Using the unnamed code and the PBEsol method, we computed the maximum shift of a host atom, defect formation energy and gap between filled and empty levels for 13 point defects in crystals that contain zinc, and the table gathers them in one place.

| crystal | crystal structure | defect | max. shift of a host atom (Å) | defect formation energy (eV) | gap between filled and empty levels (eV) |
|---|---|---|---|---|---|
| ZnGa2O4 | spinel | O vacancy, cell of 27 atoms | 0.328 | 4.9 | 1.2 |
| MgZn2Cd2Te5 | R3m | Te vacancy (next to 1 Mg and 3 Zn), cell of 29 atoms | 0.965 | 3.2 | 1.0 |
| ZnO | P4_2/mnm | Zn interstitial, +3% biaxial strain in the (001) plane, cell of 33 atoms | 1.437 | 5.0 | 0.1 |
| ZnHg3Te2Se2 | Cm | Zn vacancy, cell of 31 atoms | 0.327 | 1.9 | 0.0 |
| Zn2CdO3 | P6_3mc | O vacancy (next to 3 Cd and 1 Zn), cell of 47 atoms | 0.290 | 2.0 | 0.3 |
| MgZn7O8 | Amm2 | O vacancy (site 1 of 5), cell of 31 atoms | 0.221 | 3.8 | 1.7 |
| MgZnO2 | C2/m | O vacancy (next to 4 Mg and 2 Zn), cell of 23 atoms | 0.413 | 5.6 | 1.3 |
| Zn2CdHg3Se3S3 | P31m | S vacancy (next to 1 Cd and 3 Hg), cell of 35 atoms | 0.695 | 1.7 | 0.8 |
| ZnCdTe2 | Cm | Zn vacancy (site 1 of 2), cell of 31 atoms | 0.241 | 2.3 | 0.0 |
| MgZn5Te3S3 | Pm | Zn-on-Te antisite (site 1 of 3), cell of 24 atoms | 0.443 | 3.1 | 0.0 |
| MgZn5Te3Se3 | P3m1 | Se interstitial, cell of 37 atoms | 1.307 | 0.8 | 0.6 |
| Zn3Cd4SeS6 | R3m | Cd interstitial, cell of 43 atoms | 2.232 | 2.2 | 0.7 |
| Zn6Se5S | P3m1 | Se vacancy (site 5 of 5), cell of 35 atoms | 0.674 | 3.5 | 1.4 |

There is no evident pattern connecting the defect formation energy with the maximum shift of a host atom among these crystals. Of all the crystals in the table, the Cd interstitial in Zn3Cd4SeS6 has the largest maximum shift of a host atom, at 2.232 Å, and the O vacancy in MgZn7O8 has the smallest, at 0.221 Å. Each defect here is neutral, and its energy is defined with respect to the pure elements, with which atoms are exchanged.